For 11 crystals with the antifluorite structure I calculated Fermi velocity and density of states near the Fermi level with LDA (VWN). The runs were done in FLEUR, and the results are in the table. Before these calculations, all crystal structures were relaxed with PBEsol. Unlike the other columns, mean atomic mass follows from the formula and was not calculated.

```
crystal  mean Fermi velocity (×10⁵ m/s)  mean atomic mass (u)  DOS within 0.2 eV of the Fermi level (states/eV per atom)
In2Pt                             11.34                 141.6                                                        0.4
Cd2Pt                             10.56                 140.0                                                        0.3
Ga2Au                             11.17                 112.1                                                        0.3
Ga2Pt                             10.07                 111.5                                                        0.4
Al2Au                             10.86                  83.6                                                        0.3
Al2Pt                              9.96                  83.0                                                        0.4
Al2Ir                              8.48                  82.1                                                        0.4
Al2Rh                              8.06                  52.3                                                        0.5
Ti2Co                              2.76                  51.6                                                        1.0
Al2Cu                             11.36                  39.2                                                        0.3
Al2Ni                              8.98                  37.6                                                        0.4
```

In most cases, the crystal with the higher Fermi velocity has the lower density of states near the Fermi level. In2Pt goes against this: its Fermi velocity is higher than that of Cd2Pt (11.34 ×10⁵ m/s against 10.56 ×10⁵ m/s), yet its density of states near the Fermi level is higher (0.4 states/eV per atom against 0.3 states/eV per atom).